Here we gather the calculated maximum gap near the Fermi level and defect formation energy of 7 point defects in crystals that contain magnesium. Every value was obtained with PBEsol using Quantum ESPRESSO 7.5.

\begin{tabular}{lrrrr}
\hline
crystal & crystal structure & defect & max. gap near the Fermi level (eV) & defect formation energy (eV) \\
\hline
Mg3Zn2O5 & R-3m & Mg-on-Zn antisite, cell of 40 atoms & 2.6 & -2.88 \\
Mg3ZnO4 & R-3m & Mg-on-Zn antisite, cell of 32 atoms & 3.5 & -2.88 \\
Mg6SeS5 & P3m1 & Mg interstitial, cell of 37 atoms & 2.1 & 2.60 \\
Mg2ZnO3 & P-3m1 & O vacancy (next to 6 Mg), cell of 23 atoms & 1.1 & 6.75 \\
MgZn3O4 & Pm & Li interstitial, cell of 33 atoms & 1.2 & -0.01 \\
MgZnO2 & P3m1 & O vacancy (next to 4 Zn), cell of 31 atoms & 2.0 & 3.92 \\
MgGa2O4 & Imma & O vacancy (next to 3 Ga and 1 Mg), cell of 27 atoms & 1.4 & 4.97 \\
\hline
\end{tabular}

The Mg-on-Zn antisite in Mg3ZnO4 stands out with a maximum gap near the Fermi level of 3.5 eV, the largest in the table, while the maximum gap near the Fermi level of the O vacancy in Mg2ZnO3, at 1.1 eV, is the smallest. Crystals with a higher defect formation energy tend to have a smaller maximum gap near the Fermi level, although this is a tendency rather than a strict rule. Compare the O vacancy in MgZnO2 with the Li interstitial in MgZn3O4: the O vacancy in MgZnO2 has the higher defect formation energy, 3.92 eV against -0.01 eV, while its maximum gap near the Fermi level of 2.0 eV is larger than the 1.2 eV of the Li interstitial in MgZn3O4.

Each defect here is neutral, and its energy is calculated for atoms exchanged with the pure elements.